# Calculated maximum zone-centre phonon frequency without LO shift and density of crystals of three elements

Below are the maximum zone-centre phonon frequency without LO shift and density of 16 crystals of three elements. All values come from GFN1-xTB calculations run in tblite 0.8.0.

```
crystal           max. phonon at Γ, no LO shift (cm⁻¹)  density (g/cm³)
Ga5SbAs4 (I-4m2)                                240.64             5.10
Al3SbAs4 (P-43m)                                321.39             4.39
Al7As6P (R3)                                    404.96             3.68
Al8As5P3 (P2)                                   405.34             3.30
Si5Ge5Sn2 (Pm)                                  412.38             4.18
TaW3S8 (Pmm2)                                   446.39             8.13
Ti6CN5 (P2/m)                                   541.24             5.49
HfTi6C7 (R-3m)                                  641.93             6.47
B3As2P (Imm2)                                   736.68             4.65
TiSi3C4 (P-4m2)                                 766.75             3.30
NbSi3C4 (P3m1)                                  798.35             3.92
TaSi4C5 (R3m)                                   808.29             4.97
Si2PbN4 (Pm)                                    860.11             5.95
Si5PbN8 (Pm)                                    967.84             4.42
Si4SnC7 (P-6)                                  1122.26             3.27
B6AsN5 (R32)                                   1385.48             2.85
```

For the density, the range runs from 2.85 g/cm³ for B6AsN5 up to 8.13 g/cm³ for TaW3S8. Comparing the density with the maximum zone-centre phonon frequency without LO shift across the table shows no clear pattern.